Formation energy, density, volume per atom and density of states near the Fermi level of crystals that contain lead

Listed are 10 crystals that contain lead together with their formation energy, density, volume per atom and density of states near the Fermi level. The values were calculated in VASP with PBEsol.

```
crystal,formation energy (eV/atom),density (g/cm³),volume per atom (Å³),DOS within 0.2 eV of the Fermi level (states/eV per atom)
SrRu2PbO6 (Amm2),-1.471,8.193,12.0,0.593
CaRu2PbO6 (R3m),-1.406,7.550,12.0,0.513
Cu2SiPbO6 (R3),-1.204,7.374,10.3,0.509
Ge2SnPb4C3 (P3m1),1.032,8.500,22.1,0.417
TaNbPb2O6 (P4/mmm),-2.129,9.873,13.2,0.414
Cs2PbI5Br (I4mm),-1.071,5.173,42.4,0.355
LiPb (CsCl type),-0.308,8.221,21.6,0.335
AgPbBO4 (I-4),-1.218,6.729,13.7,0.303
Ge2Pb5C3 (R3m),1.086,8.916,22.7,0.279
SrSi2Pb2 (P-3m1),-0.017,6.633,27.9,0.258
```

For most pairs of crystals in the table, the one with the higher density of states near the Fermi level has the smaller volume per atom. The tendency does not hold for Ge2SnPb4C3 and AgPbBO4. With a density of states near the Fermi level of 0.417 states/eV per atom, Ge2SnPb4C3 exceeds AgPbBO4 (0.303 states/eV per atom) in this respect, but its volume per atom of 22.1 Å³ is larger than that of AgPbBO4, which is 13.7 Å³. Cs2PbI5Br is a further exception when compared with Ge2Pb5C3. Its density of states near the Fermi level is higher (0.355 states/eV per atom, compared with 0.279 states/eV per atom for Ge2Pb5C3), whereas its volume per atom is larger (42.4 Å³, compared with 22.7 Å³).